## Formation energy and volume per atom of crystals that contain tellurium

For 9 crystals that contain tellurium, the formation energy and volume per atom below were calculated with rev-vdW-DF2 in CP2K 2026.2.

```json
[
  {"crystal": "PbBi4Te7", "structure": "P-3m1", "formation energy (eV/atom)": -0.296, "volume per atom (Å³)": 35.8},
  {"crystal": "Pb5Te4Se", "structure": "I4/mmm", "formation energy (eV/atom)": -0.505, "volume per atom (Å³)": 35.0},
  {"crystal": "GeSb2Te4", "structure": "I-4m2", "formation energy (eV/atom)": 0.001, "volume per atom (Å³)": 33.0},
  {"crystal": "ZnCdTe2", "structure": "P3m1", "formation energy (eV/atom)": -0.391, "volume per atom (Å³)": 32.9},
  {"crystal": "InCuTe2", "structure": "P-4m2", "formation energy (eV/atom)": -0.191, "volume per atom (Å³)": 31.4},
  {"crystal": "SiSnTe", "structure": "P4/nmm", "formation energy (eV/atom)": 0.209, "volume per atom (Å³)": 26.5},
  {"crystal": "In2TeS2", "structure": "C2", "formation energy (eV/atom)": -0.470, "volume per atom (Å³)": 26.3},
  {"crystal": "ZrTiTeSe3", "structure": "P2_1/m", "formation energy (eV/atom)": -1.133, "volume per atom (Å³)": 25.0},
  {"crystal": "W4Te3Se5", "structure": "P3m1", "formation energy (eV/atom)": -0.068, "volume per atom (Å³)": 23.1}
]
```

Formation energy and volume per atom show no clear relation in this table. SiSnTe has the highest formation energy in the table (0.209 eV/atom), and ZrTiTeSe3 has the lowest (-1.133 eV/atom).